A table of point defects in crystals that contain silicon with maximum gap near the Fermi level and maximum atomic spin moment

So we have 7 point defects in crystals that contain silicon. For each, the table shows the maximum gap near the Fermi level and maximum atomic spin moment, calculated with PBE. The code was VASP.

| crystal | crystal structure | defect | max. gap near the Fermi level (eV) | max. spin moment of an atom (μB) |
|---|---|---|---|---|
| Mg2SiSnN4 | I-4 | Mg-on-Si antisite, cell of 40 atoms | 1.9 | 0.21 |
| Si3Ge3N8 | Pm | Se-doped, cell of 28 atoms | 1.4 | 0.25 |
| Si2GeN4 | P2_1/m | 12.5% C | 2.0 | 0.35 |
| In4SiGe3O14 | R-3m | Ga-doped, cell of 44 atoms | 1.1 | 0.07 |
| SiC | R3m | C vacancy, −1% biaxial strain in the (111) plane, cell of 53 atoms | 1.3 | 0.16 |
| Mg2SiGeN4 | Pc | Ge-on-N antisite (site 2 of 4), cell of 32 atoms | 1.6 | 0.31 |
| SiO2 | I-42d | middle pair of N dopants, cell of 24 atoms | 3.9 | 0.55 |

For the maximum gap near the Fermi level, the two ends are SiO2 (middle pair of N dopants) at 3.9 eV and Ga-doped In4SiGe3O14 at 1.1 eV. Now compare the maximum atomic spin moment with the maximum gap near the Fermi level. A larger maximum atomic spin moment mostly comes with a larger maximum gap near the Fermi level. The trend isn't perfect. Compare Se-doped Si3Ge3N8 with the Mg-on-Si antisite in Mg2SiSnN4. Maximum atomic spin moment: 0.25 μB and 0.21 μB. Maximum gap near the Fermi level: 1.4 eV and 1.9 eV. So Se-doped Si3Ge3N8 has the larger maximum atomic spin moment, but its maximum gap near the Fermi level is smaller. There are 4 crystals here that contain germanium. On average their maximum gap near the Fermi level is 1.5 eV, against 2.4 eV for the remaining ones.